Calculated change in volume per atom and distance to the site's neighbours of point defects in crystals that contain tellurium

For 16 point defects in crystals that contain tellurium we calculated the change in volume per atom and distance to the site's neighbours with PBE+D3(BJ) in the unnamed plane-wave code, and the results are in the table below.

```
crystal      crystal structure                                                              defect  change in volume (%)  mean distance to neighbours (Å)
Sb2Te3                    R-3m                                          Mg-doped, cell of 35 atoms                -0.928                           2.9697
Bi2Sb4Te9                   Cm                                          As-doped, cell of 30 atoms                -2.048                           2.9840
Ga2TeSe                   P3m1                                                              25% As                -1.189                           2.4515
Zr2TeS3                   P3m1  Cl-doped, +3% biaxial strain in the (0001) plane, cell of 24 atoms                 1.716                           2.8019
Bi3SbTe6                   R3m                                                            11.1% Sn                -0.758                           3.1052
GaInTeSe                   R3m                                                            11.1% Si                -0.478                           2.6246
Hf2TeSe2S                 P3m1                                                               25% I                 2.357                           2.9177
Bi2TeI                    R-3m                                                              25% Cl                -0.690                           2.8428
Ga3TlGe4Te4                 Cm                                          Sn-doped, cell of 24 atoms                 1.862                           2.8006
Bi2Te3                    R-3m                                           I-doped, cell of 35 atoms                 1.029                           3.2433
BiSbTeSe2                  R3m                                           I-doped, cell of 35 atoms                 1.424                           3.1635
Hf2Te2SeS                   Cm                                           P-doped, cell of 36 atoms                -0.365                           2.5219
Bi2Sb2Te5S                  Pm                                          Cl-doped, cell of 40 atoms                 0.636                           2.9939
As2Te3                    C2/m                                          Ge-doped, cell of 30 atoms                -0.499                           2.8863
La4Te3S3                   R3m                                           I-doped, cell of 30 atoms                -0.580                           3.2197
Ga4TeSe3                  P3m1                                                            16.7% Cl                -1.746                           2.6861
```

Of all crystals in the table, Hf2TeSe2S with 25% I has the largest change in volume per atom (2.357 %) and As-doped Bi2Sb4Te9 the smallest change in volume per atom (-2.048 %). There is no clear pattern linking the distance to the site's neighbours to the change in volume per atom in this table.